### Calculated lattice parameter c and minimum optical phonon frequency across crystals of the CdI2 type

Using LAMMPS with EAM, we calculated the lattice parameter c and minimum optical phonon frequency of 6 crystals of the CdI2 type, and the results are collected in the table. Only the formula is needed for the mean atomic mass, so it is not a result of the calculations.

| crystal | mean atomic mass (u) | c (Å) | min. optical phonon at Γ (cm⁻¹) |
|---|---|---|---|
| Al2Ni | 38 | 6.2214 | 157 |
| CoCu2 | 62 | 6.2471 | 94 |
| Cu2Au | 108 | 6.4347 | 78 |
| Co2Ag | 75 | 6.4647 | 82 |
| PdPt2 | 166 | 6.8036 | 65 |
| AuPd2 | 137 | 6.8373 | 59 |

At 6.8373 Å, the lattice parameter c of AuPd2 is the largest listed. Al2Ni sits at the other end with 6.2214 Å. Crystals with a larger lattice parameter c mostly have a lower minimum optical phonon frequency, though there are exceptions. Co2Ag and Cu2Au run against this tendency: Co2Ag has the larger lattice parameter c of the two (6.4647 Å against 6.4347 Å), yet its minimum optical phonon frequency is higher (82 cm⁻¹ against 78 cm⁻¹).